## Ionisation energy and band gap across films with (110) faces that contain sulfur

This entry records ionisation energy and band gap for 19 films with (110) faces that contain sulfur. None of the values are measured: each comes from an HSE06@PBE calculation in GPAW. These runs used structures relaxed previously with PBE.

```
crystal,crystal structure,film,ionisation energy (eV),band gap (eV)
CaSO4(110),F-43m,6.0 Å,8.8,6.83
Si4SO7(110),–,"12 Å, S at the surface",8.0,4.35
SiS2(110),I-42d,8.0 Å,7.5,3.47
AgGaS2(110),I-42d,4.1 Å,7.1,3.52
LiGaS2(110),I-42d,4.0 Å,7.1,4.10
ZnS(110),zinc blende,9.6 Å,6.9,3.44
HfSnS4(110),Imma,7.8 Å,6.8,1.71
AgPS3(110),C2/m,5.7 Å,6.5,2.75
SnSeS(110),Imma,10.8 Å,6.4,1.29
Si5Te2S8(110),–,"10 Å, Te at the surface",6.3,2.50
Cd7Se2S5(110),–,"15 Å, Se at the surface",6.3,2.01
Cd3Se2S(110),–,"13 Å, S at the surface",6.3,1.77
Hg3TeS2(110),–,"7 Å, S at the surface",6.0,0.75
Cd5Te3S2(110),–,"12 Å, S at the surface",5.8,1.40
Cd7Te2S5(110),–,"15 Å, Te at the surface",5.5,1.33
Na2S(110),antifluorite,7.0 Å,5.2,2.91
Pb2SeS(110),P4mm,12.3 Å,4.8,1.67
SnPb2S3(110),I4/mmm,6.0 Å,4.7,1.99
Ba3ZnP2S(110),P4/mmm,16.5 Å,3.8,1.04
```

There is a general tendency in the table for a higher ionisation energy to go with a larger band gap, although it does not hold for every pair. Compare SnSeS(110) and Na2S(110). Although SnSeS(110) has the higher ionisation energy (6.4 eV, with 5.2 eV for Na2S(110)), its band gap is smaller, at 1.29 eV against 2.91 eV. Of the crystals listed, CaSO4(110) has the largest band gap, at 6.83 eV, whilst Hg3TeS2(110) has the smallest, at 0.75 eV. Mean band gap: 1.50 eV for the 4 crystals that contain tellurium, 2.86 eV for all the others.